# Formation energy and electron mean free path at 300 K of crystals of space group P6_3/mmc

Unnamed-code calculations with r2SCAN give the formation energy and electron mean free path at 300 K listed here for 6 crystals of space group P6_3/mmc.

\begin{tabular}{lrr}
\hline
crystal & formation energy (eV/atom) & electron mean free path at 300 K (nm) \\
\hline
Cu3Ir & 0.1482 & 5.86 \\
NiCu3 & 0.0396 & 24.97 \\
Cu3Pd & -0.0953 & 31.10 \\
AlCu3 & -0.1995 & 19.90 \\
Ta2Al3Ni & -0.5330 & 13.51 \\
VIr3 & -0.5497 & 12.99 \\
\hline
\end{tabular}

In this table the formation energy and the electron mean free path at 300 K show no clear relation. The electron mean free path at 300 K is longest for Cu3Pd, at 31.10 nm, and shortest for Cu3Ir, at 5.86 nm.